Surface energy and mean nearest-neighbour distance for a set of films with (101) faces

The following table presents calculated values of the surface energy and mean nearest-neighbour distance for 11 films with (101) faces. The calculations were performed in UPET 0.3.1 with PET-OMat-S.

```
crystal,crystal structure,film,surface energy (J/m²),mean nearest-neighbour distance (Å)
Hf2Ga(101),I4/mcm,4.2 Å,1.7,2.80
Zr2Fe(101),I4/mcm,8.3 Å,1.6,2.55
FeNi(101),P4/mmm,6.1 Å,2.2,2.49
SrCo2P2(101),I4/mmm,10.6 Å,1.1,2.36
CoPt(101),P4/mmm,10.9 Å,1.7,2.61
LaRu2P2(101),I4/mmm,7.5 Å,1.5,2.48
Sm2TeO2(101),I4/mmm,3.8 Å,0.7,2.36
Nb8Ru(101),I4/mmm,9.2 Å,2.4,2.68
SrFe2As2(101),I4/mmm,7.4 Å,0.9,2.51
LaNi2As2(101),I4/mmm,7.6 Å,0.8,2.46
HfNbO4(101),P4/mmm,5.8 Å,0.8,2.14
```

A tendency can be observed for the surface energy to be higher in crystals whose mean nearest-neighbour distance is larger, though not without exceptions. The tendency does not hold for Zr2Fe(101) and FeNi(101). The mean nearest-neighbour distance is 2.55 Å for Zr2Fe(101) and 2.49 Å for FeNi(101), but the surface energy of Zr2Fe(101), 1.6 J/m², is lower than the 2.2 J/m² of FeNi(101). Although the mean nearest-neighbour distance of FeNi(101) (2.49 Å) is close to that of LaRu2P2(101) (2.48 Å), the two differ markedly in surface energy, with 2.2 J/m² and 1.5 J/m². Of the crystals in the table, Nb8Ru(101) has the highest surface energy (2.4 J/m²) and Sm2TeO2(101) the lowest (0.7 J/m²).